Calculations with WC in FLEUR gave the Fermi velocity and density of states near the Fermi level of 9 crystals that contain silver. The table below shows the results. Before the calculations, all structures were relaxed with PBE. The mean atomic mass comes from the formula alone, not from the calculations.

```
crystal   structure  mean Fermi velocity (×10⁵ m/s)  DOS within 0.2 eV of the Fermi level (states/eV per atom)  mean atomic mass (u)
LiAg      CsCl type                           10.01                                                        0.3                    57
GaAg2Pt       F-43m                           10.11                                                        0.3                   120
LuAg2        I4/mmm                            6.59                                                        0.4                   130
CuAgSnBi       P3m1                            8.15                                                        0.4                   125
ZrAgS2          R3m                            4.58                                                        0.4                    66
AgO        P4_2/mmc                            3.56                                                        0.4                    62
AgSn2        P6/mmm                            9.14                                                        0.5                   115
AlCoAg         P3m1                            3.08                                                        0.8                    65
AgMo         P4/nmm                            3.86                                                        0.9                   102
```

The Fermi velocity of GaAg2Pt is 10.11 ×10⁵ m/s. This is the highest value in the table. The Fermi velocity of AlCoAg is the lowest, at 3.08 ×10⁵ m/s. The table shows a tendency. The higher the Fermi velocity, the lower the density of states near the Fermi level, in most cases. Compare AgSn2 and ZrAgS2. The Fermi velocity is 9.14 ×10⁵ m/s for AgSn2 and 4.58 ×10⁵ m/s for ZrAgS2. The density of states near the Fermi level is 0.5 states/eV per atom for AgSn2 and 0.4 states/eV per atom for ZrAgS2. So AgSn2 has the higher Fermi velocity but the higher density of states near the Fermi level.